For 6 films with (101) faces we list here the mean nearest-neighbour distance and electron affinity, which were obtained from calculations with r2SCAN+D3(BJ)-ATM, carried out in the unnamed code.

```
crystal       crystal structure    film  mean nearest-neighbour distance (Å)  electron affinity (eV)
TiO2(101)              I4_1/amd   7.0 Å                                1.849                   4.731
BiVO4(101)               I4_1/a   9.3 Å                                1.788                   3.487
SrCu2S2(101)             I4/mmm  10.7 Å                                2.440                   3.498
ZrSO(101)                P4/nmm   9.3 Å                                2.270                   3.940
HfO2(101)              P4_2/nmc   5.8 Å                                2.082                   2.131
GeO2(101)                rutile  12.1 Å                                1.820                   5.224
```

No clear connection between the electron affinity and the mean nearest-neighbour distance can be made out in this table.